# Calculated band gap, work function and surface energy of films that contain calcium

This table collects calculated band gap, work function and surface energy for 11 films that contain calcium. The calculations were carried out in GPAW with PBEsol.

| crystal | crystal structure | film | band gap (eV) | work function (eV) | surface energy (J/m²) |
|---|---|---|---|---|---|
| BaCa(110) | CsCl type | 16.4 Å | 0.000 | 2.526 | 0.42 |
| CaGe2(11-20) | P6_3mc | 6.0 Å | 0.000 | 3.579 | 0.86 |
| CaCo2As2(101) | I4/mmm | 7.4 Å | 0.000 | 4.518 | 1.18 |
| CaAl2Si2(11-20) | P-3m1 | 6.2 Å | 0.000 | 4.218 | 1.06 |
| CaSn(010) | Cmcm | 5.7 Å | 0.000 | 2.546 | 0.46 |
| Ca2P(10-11) | R-3m | 7.1 Å | 0.000 | 2.799 | 0.57 |
| Ca2GeSn(010) | Amm2 | 7.0 Å | 0.000 | 3.383 | 0.93 |
| Ca3Au(010) | Pnma | 4.9 Å | 0.000 | 2.564 | 0.55 |
| CaSi2(11-20) | CdI2 type | 3.9 Å | 0.000 | 4.144 | 0.93 |
| CaIn2(11-20) | P6_3/mmc | 7.3 Å | 0.000 | 3.819 | 0.83 |
| CaZn2Ge2(100) | P4/nmm | 4.2 Å | 0.000 | 4.049 | 0.83 |

- Looking at the surface energy, the two ends of the range are CaCo2As2(101) at 1.18 J/m² and BaCa(110) at 0.42 J/m².
- Crystals whose work function is larger mostly turn out to have a higher surface energy as well.
- CaZn2Ge2(100) goes against this. Its work function is larger than that of Ca2GeSn(010) (4.049 eV against 3.383 eV), yet its surface energy is lower (0.83 J/m² against 0.93 J/m²).